Given: the longitudinal speed of sound and shear modulus of 13 crystals that contain gallium, as calculated with SevenNet-l3i5 in SevenNet 0.13.0.

```json
[
  {"crystal": "AlGa2InSe6 (Cm)", "longitudinal speed of sound (km/s)": 2.7, "shear modulus (GPa)": 11},
  {"crystal": "NbGaO4 (P2_1/c)", "longitudinal speed of sound (km/s)": 7.4, "shear modulus (GPa)": 84},
  {"crystal": "CsRbGa6 (Cm)", "longitudinal speed of sound (km/s)": 2.9, "shear modulus (GPa)": 10},
  {"crystal": "GaInN2 (P-4m2)", "longitudinal speed of sound (km/s)": 6.1, "shear modulus (GPa)": 66},
  {"crystal": "GaAg6Sb (Pmm2)", "longitudinal speed of sound (km/s)": 3.2, "shear modulus (GPa)": 10},
  {"crystal": "ScGa2InSe6 (P-3m1)", "longitudinal speed of sound (km/s)": 2.7, "shear modulus (GPa)": 10},
  {"crystal": "Al2Ga4PN5 (P1)", "longitudinal speed of sound (km/s)": 7.0, "shear modulus (GPa)": 69},
  {"crystal": "Al3Ga3AsP5 (Cm)", "longitudinal speed of sound (km/s)": 6.2, "shear modulus (GPa)": 39},
  {"crystal": "Al2Ga3AsP4 (Imm2)", "longitudinal speed of sound (km/s)": 5.9, "shear modulus (GPa)": 39},
  {"crystal": "AlGa2InSbAs3 (Cm)", "longitudinal speed of sound (km/s)": 4.2, "shear modulus (GPa)": 25},
  {"crystal": "ScGaSnO5 (P2/m)", "longitudinal speed of sound (km/s)": 6.6, "shear modulus (GPa)": 61},
  {"crystal": "GdAlGa2O6 (Cm)", "longitudinal speed of sound (km/s)": 5.9, "shear modulus (GPa)": 52},
  {"crystal": "ScGa2InO6 (P-3m1)", "longitudinal speed of sound (km/s)": 6.9, "shear modulus (GPa)": 74}
]
```

As a tendency, the longitudinal speed of sound is higher where the shear modulus is higher. An exception: AlGa2InSe6 has a higher shear modulus than GaAg6Sb (11 GPa against 10 GPa), and still its longitudinal speed of sound of 2.7 km/s is lower than that of GaAg6Sb, 3.2 km/s. Split the table: 4 crystals contain oxygen, with a mean longitudinal speed of sound of 6.7 km/s. The others average 4.5 km/s.